**Mean nearest-neighbour distance and density in a set of crystals of space group P3m1 that contain tin**

This table covers mean nearest-neighbour distance and density for 14 crystals of space group P3m1 that contain tin. The numbers come from calculations. They were run in VASP 6.6.1 with PBEsol. The atomic mass column needs no calculation. The formula fixes it.

| crystal | mean atomic mass (u) | mean nearest-neighbour distance (Å) | density (g/cm³) |
|---|---|---|---|
| Zn2CdSnO4 | 53 | 2.074 | 6.2 |
| Ge11Sn | 76 | 2.488 | 5.3 |
| Cu5Au4Sn3 | 122 | 2.695 | 12.4 |
| TaSnC2 | 81 | 2.112 | 9.0 |
| Ni5Cu3Sn4 | 80 | 2.547 | 9.5 |
| Si3Sn3C2 | 58 | 2.167 | 5.5 |
| Si2GeSn3 | 81 | 2.537 | 4.9 |
| Ge2SnPb5C4 | 112 | 2.402 | 8.7 |
| V7GeSnC7 | 40 | 1.982 | 5.3 |
| SiGe6Sn5 | 88 | 2.549 | 5.4 |
| Cd2SnTeSe2 | 105 | 2.884 | 6.9 |
| SnPb3C4 | 99 | 2.238 | 9.3 |
| Ag2Pd7Sn3 | 110 | 2.715 | 11.2 |
| Si6Ge5Sn | 54 | 2.401 | 4.1 |

Cd2SnTeSe2 has the largest mean nearest-neighbour distance in the table, at 2.884 Å. V7GeSnC7 has the smallest, at 1.982 Å. The mean atomic mass tends to follow the mean nearest-neighbour distance. Crystals whose mean nearest-neighbour distance is larger mostly have a mean atomic mass that is higher. An exception is Ni5Cu3Sn4 compared with SnPb3C4. Its mean nearest-neighbour distance is larger: 2.547 Å versus 2.238 Å. Its mean atomic mass is lower: 80 u versus 99 u. Ge2SnPb5C4 and Si6Ge5Sn have nearly the same mean nearest-neighbour distance: 2.402 Å and 2.401 Å. Their mean atomic mass differs clearly: 112 u and 54 u.